**Crystals that contain aluminium, calculated shear modulus and Debye temperature**

We ran r2SCAN+SOC calculations in the unnamed code for 7 crystals that contain aluminium and report their shear modulus and Debye temperature in the following table.

| crystal | structure | shear modulus (GPa) | elastic Debye temperature (K) |
|---|---|---|---|
| AlRu | CsCl type | 118 | 537.0 |
| Al4PN3 | P-43m | 96 | 807.8 |
| Al2Mo | P6/mmm | 77 | 504.0 |
| AlIn3N4 | Pm | 69 | 455.3 |
| Y2Al5In | I4/mmm | 65 | 462.1 |
| Al4SbAsP2 | R3m | 44 | 423.6 |
| AlIn2Sb3 | P-3m1 | 18 | 185.8 |

- The shear modulus and the Debye temperature broadly follow each other in this table: where one is higher, the other is mostly higher.
- Against the tendency, the Debye temperature of AlRu is lower than that of Al4PN3 (537.0 K against 807.8 K), even though AlRu has the higher shear modulus (118 GPa against 96 GPa).
- The Debye temperature ranges from 185.8 K for AlIn2Sb3 to 807.8 K for Al4PN3.
- For the 3 entries that contain indium, the Debye temperature averages 367.7 K. The remaining entries average 568.1 K.